Calculated minimum direct gap and effective electron mass for crystals that contain tellurium

The table lists minimum direct gap and effective electron mass for 11 crystals that contain tellurium, calculated with PBE in FLEUR MaX-R8.1. The crystal structures had been relaxed with rev-vdW-DF2 before these calculations. Mean atomic masses are listed for reference. They follow from the formula alone.

\begin{tabular}{lrrr}
\hline
crystal & minimum direct gap (eV) & electron mass (mₑ) & mean atomic mass (u) \\
\hline
Mo4Te2SeS5 (Cm) & 0.7 & 0.68 & 73.2 \\
Sc4GeTe7 (P-3m1) & 1.0 & 0.61 & 95.5 \\
Sc2Ge2Te5 (P-3m1) & 0.8 & 0.50 & 97.0 \\
MoTeSe (P-6m2) & 0.6 & 0.70 & 100.8 \\
MoTeSe (P6\_3mc) & 1.2 & 0.53 & 100.8 \\
Ge2As2Te5 (P-3m1) & 0.4 & 0.08 & 103.7 \\
Y2Ge2Te5 (P-3m1) & 0.9 & 0.19 & 106.8 \\
WMoTe2Se2 (P-6m2) & 0.4 & 0.69 & 115.5 \\
WMoTe4 (P-6m2) & 0.9 & 0.46 & 131.7 \\
GeBi3SbTe7 (P3m1) & 0.3 & 0.11 & 142.9 \\
WTe2 (P6\_3/mmc) & 1.0 & 0.42 & 146.3 \\
\hline
\end{tabular}

MoTeSe (P6_3mc) tops the table in minimum direct gap with 1.2 eV, while GeBi3SbTe7 comes last with 0.3 eV. Sorting the crystals by minimum direct gap leaves the mean atomic masses without a clear trend.